### Calculated lattice parameter c, volume per atom, minimum optical phonon frequency and maximum zone-centre phonon frequency without LO shift of crystals of space group Cmc2_1 that contain tellurium

The table below gives the lattice parameter c, volume per atom, minimum optical phonon frequency and maximum zone-centre phonon frequency without LO shift of 7 crystals of space group Cmc2_1 that contain tellurium. All values were calculated with PBEsol in the unnamed plane-wave code.

\begin{tabular}{lrrrr}
\hline
crystal & c (Å) & volume per atom (Å³) & min. optical phonon at Γ (cm⁻¹) & max. phonon at Γ, no LO shift (cm⁻¹) \\
\hline
MgCd2Te3 & 7.4870 & 33.91 & 26 & 255 \\
Ag2SnTe3 & 7.4211 & 32.43 & 20 & 188 \\
Ag2GeTe3 & 7.2412 & 30.30 & 20 & 228 \\
Ag2SnTe2Se & 7.2177 & 30.49 & 21 & 193 \\
Cd3TeSe2 & 7.1840 & 30.02 & 31 & 187 \\
Ag2SiTe3 & 7.1463 & 29.38 & 23 & 360 \\
MgZn2Te3 & 7.1317 & 29.62 & 33 & 277 \\
\hline
\end{tabular}

- If one sorts the crystals by volume per atom, the lattice parameter c mostly increases along with it: a larger volume per atom tends to come with a larger lattice parameter c.
- The tendency does not hold for Ag2SnTe2Se and Ag2GeTe3. With 30.49 Å³ against 30.30 Å³, Ag2SnTe2Se has the larger volume per atom, but with 7.2177 Å against 7.2412 Å, its lattice parameter c is smaller.
- The series Ag2SiTe3 7.1463 Å, Ag2GeTe3 7.2412 Å, Ag2SnTe3 7.4211 Å replaces one element by the next heavier member of its group each time. The lattice parameter c grows with every replacement.